Overview of density of states near the Fermi level and Fermi velocity in crystals of three elements

The density of states near the Fermi level and Fermi velocity shown here for 9 crystals of three elements come from rVV10 calculations run in Quantum ESPRESSO 7.5. Relaxation of the structures had been done with PBEsol in advance. Unlike the other columns, the mean atomic mass comes directly from the formula.

| crystal | mean atomic mass (u) | DOS within 0.2 eV of the Fermi level (states/eV per atom) | mean Fermi velocity (×10⁵ m/s) |
|---|---|---|---|
| NbSiC2 (R3m) | 36.25 | 0.468 | 3.3 |
| TaNbC2 (R3m) | 74.47 | 0.421 | 5.4 |
| SiPbSb2 (P3m1) | 119.70 | 0.270 | 6.9 |
| SnSbF (P-6m2) | 86.49 | 0.472 | 7.0 |
| Ag2AuSn (P4/mmm) | 132.85 | 0.314 | 11.1 |
| TiTaRu2 (P4/mmm) | 107.74 | 0.752 | 3.2 |
| ZrHfN2 (P4/mmm) | 74.43 | 0.311 | 10.0 |
| SiPbAs2 (P3m1) | 96.28 | 0.354 | 6.5 |
| SnPF (P-6m2) | 56.23 | 0.320 | 7.8 |

The highest density of states near the Fermi level in the table belongs to TiTaRu2 (0.752 states/eV per atom), the lowest to SiPbSb2 (0.270 states/eV per atom). Where the density of states near the Fermi level is higher, the Fermi velocity tends to be lower. Not every pair follows this. For SnSbF, the density of states near the Fermi level is higher than for TaNbC2 (0.472 states/eV per atom against 0.421 states/eV per atom), but the Fermi velocity is higher (7.0 ×10⁵ m/s against 5.4 ×10⁵ m/s). With almost equal density of states near the Fermi level (0.314 states/eV per atom for Ag2AuSn, 0.320 states/eV per atom for SnPF), the two still differ clearly in Fermi velocity: 11.1 ×10⁵ m/s and 7.8 ×10⁵ m/s.